## Results for crystals that contain molybdenum: density, volume per atom and density of states near the Fermi level

The following values are calculated, not measured: density, volume per atom and density of states near the Fermi level for 15 crystals that contain molybdenum, obtained with HSEsol in the unnamed code. Note that the mean atomic mass column comes from the chemical formula, not from the calculations.

| crystal | density (g/cm³) | volume per atom (Å³) | mean atomic mass (u) | DOS within 0.2 eV of the Fermi level (states/eV per atom) |
|---|---|---|---|---|
| Ti2MoSi4Ge2 (C222) | 5.971 | 13.88 | 49.92 | 0.223 |
| TiV2MoN4 (P3m1) | 7.103 | 8.82 | 37.72 | 0.345 |
| TiMoN (Imma) | 7.574 | 11.53 | 52.61 | 0.442 |
| Al3Mo4 (P6/mmm) | 7.644 | 14.42 | 66.39 | 0.466 |
| TiNb2MoN4 (P3m1) | 8.015 | 9.99 | 48.21 | 0.292 |
| VMoN (Imma) | 8.333 | 10.69 | 53.63 | 0.277 |
| Nb4MoC2N3 (P-6m2) | 8.431 | 10.51 | 53.36 | 0.281 |
| TiRu2MoN4 (P3m1) | 8.624 | 9.67 | 50.25 | 0.374 |
| MoB (I4_1/amd) | 8.861 | 10.00 | 53.38 | 0.265 |
| GaMo2C (P6_3/mmc) | 8.871 | 12.81 | 68.41 | 0.444 |
| Mo6Si2Ge (P-62m) | 9.058 | 14.35 | 78.28 | 0.378 |
| MoAs (Pnma) | 9.114 | 15.57 | 85.44 | 0.335 |
| RuMo2 (I4/mmm) | 11.076 | 14.64 | 97.66 | 0.831 |
| HfTaMoC3 (Imm2) | 12.438 | 10.93 | 81.90 | 0.310 |
| WMoN (Imma) | 13.845 | 11.75 | 97.93 | 0.384 |

The volume per atom ranges from 8.82 Å³ for TiV2MoN4 to 15.57 Å³ for MoAs. The volume per atom and the mean atomic mass broadly rise together. Crystals with a larger volume per atom mostly also have a higher mean atomic mass. Compare Ti2MoSi4Ge2 with VMoN. The volume per atom is 13.88 Å³ for Ti2MoSi4Ge2 and 10.69 Å³ for VMoN, so it is larger for Ti2MoSi4Ge2, yet the mean atomic mass of Ti2MoSi4Ge2, 49.92 u, is lower than the 53.63 u of VMoN. Calculations of this kind do not establish whether all of these crystals can actually be made, and some of them exist only on paper.